# Calculated Fermi velocity and density of states near the Fermi level of crystals of three elements

The values below are calculated, not measured. They give the Fermi velocity and density of states near the Fermi level of 12 crystals of three elements, from optB88-vdW runs in VASP. The atomic positions and cells had been relaxed with PBE before these runs. The mean atomic mass comes from the formula alone, not from the calculations.

| crystal | structure | mean Fermi velocity (×10⁵ m/s) | DOS within 0.2 eV of the Fermi level (states/eV per atom) | mean atomic mass (u) |
|---|---|---|---|---|
| LiGa2Pd | Heusler | 10.0 | 0.279 | 63.20 |
| ZrHfN2 | P-6m2 | 6.1 | 0.269 | 74.43 |
| Nb2SiC | P4/mmm | 5.6 | 0.535 | 56.48 |
| MgIrSb2 | R3m | 5.1 | 0.595 | 115.01 |
| TaVC2 | R-3m | 4.7 | 0.430 | 63.98 |
| GeSn2C | R3m | 4.5 | 0.193 | 80.52 |
| VMoC | P3m1 | 4.5 | 0.503 | 52.97 |
| Ti2CN | P-3m1 | 3.7 | 0.426 | 30.44 |
| TaVSi2 | R-3m | 3.4 | 0.827 | 72.02 |
| Fe2NiAu | P2/m | 3.3 | 0.884 | 91.84 |
| Ti2ZnSi | Pmmm | 2.9 | 0.797 | 47.30 |
| TaVGe2 | R-3m | 2.3 | 1.068 | 94.29 |

LiGa2Pd has the highest Fermi velocity in the table, 10.0 ×10⁵ m/s. TaVGe2 has the lowest, 2.3 ×10⁵ m/s. The table shows a trend. When the Fermi velocity is higher, the density of states near the Fermi level is mostly lower. Ti2CN and MgIrSb2 are a counterexample. With 5.1 ×10⁵ m/s against 3.7 ×10⁵ m/s, MgIrSb2 has the higher Fermi velocity. But its density of states near the Fermi level is higher: 0.595 states/eV per atom, against 0.426 states/eV per atom for Ti2CN.